Using UPET 0.3.1 with PET-OMat-S, maximum zone-centre phonon frequency without LO shift and elastic constant C33 were calculated for 15 crystals of space group R-3m. The table gives the results.

```json
[
  {"crystal": "TaVC2", "max. phonon at Γ, no LO shift (cm⁻¹)": 678, "C33 (GPa)": 483.67},
  {"crystal": "VAlC2", "max. phonon at Γ, no LO shift (cm⁻¹)": 769, "C33 (GPa)": 445.99},
  {"crystal": "Nb5C2N3", "max. phonon at Γ, no LO shift (cm⁻¹)": 596, "C33 (GPa)": 401.52},
  {"crystal": "AlFeAu2O4", "max. phonon at Γ, no LO shift (cm⁻¹)": 696, "C33 (GPa)": 390.42},
  {"crystal": "HfVO4", "max. phonon at Γ, no LO shift (cm⁻¹)": 577, "C33 (GPa)": 330.34},
  {"crystal": "TiNb6N7", "max. phonon at Γ, no LO shift (cm⁻¹)": 518, "C33 (GPa)": 324.21},
  {"crystal": "Nb2Ru3N5", "max. phonon at Γ, no LO shift (cm⁻¹)": 520, "C33 (GPa)": 317.71},
  {"crystal": "Cu6Pt", "max. phonon at Γ, no LO shift (cm⁻¹)": 248, "C33 (GPa)": 247.03},
  {"crystal": "TiNbAl2", "max. phonon at Γ, no LO shift (cm⁻¹)": 317, "C33 (GPa)": 237.83},
  {"crystal": "CoCu2Ag", "max. phonon at Γ, no LO shift (cm⁻¹)": 252, "C33 (GPa)": 210.96},
  {"crystal": "HfVSi2", "max. phonon at Γ, no LO shift (cm⁻¹)": 388, "C33 (GPa)": 209.12},
  {"crystal": "Sc4C3", "max. phonon at Γ, no LO shift (cm⁻¹)": 585, "C33 (GPa)": 174.41},
  {"crystal": "AuSbS2", "max. phonon at Γ, no LO shift (cm⁻¹)": 218, "C33 (GPa)": 76.80},
  {"crystal": "Ga2TeS", "max. phonon at Γ, no LO shift (cm⁻¹)": 141, "C33 (GPa)": 68.88},
  {"crystal": "HgSnSe2", "max. phonon at Γ, no LO shift (cm⁻¹)": 123, "C33 (GPa)": 65.79}
]
```

Between HgSnSe2 (123 cm⁻¹) and VAlC2 (769 cm⁻¹) lies the whole spread of maximum zone-centre phonon frequency without LO shift in this table. Sorting by maximum zone-centre phonon frequency without LO shift puts the crystals roughly, but not strictly, in order of rising elastic constant C33. Not every pair fits. Sc4C3 has 585 cm⁻¹ for the maximum zone-centre phonon frequency without LO shift and Cu6Pt has 248 cm⁻¹, but the elastic constant C33 of Sc4C3 (174.41 GPa) is lower than that of Cu6Pt (247.03 GPa). Similar maximum zone-centre phonon frequency without LO shift, different elastic constant C33: Nb5C2N3 has 596 cm⁻¹ and 401.52 GPa, Sc4C3 has 585 cm⁻¹ and 174.41 GPa. Averaged over the 4 crystals that contain carbon, the maximum zone-centre phonon frequency without LO shift is 657 cm⁻¹, against 363 cm⁻¹ for the rest.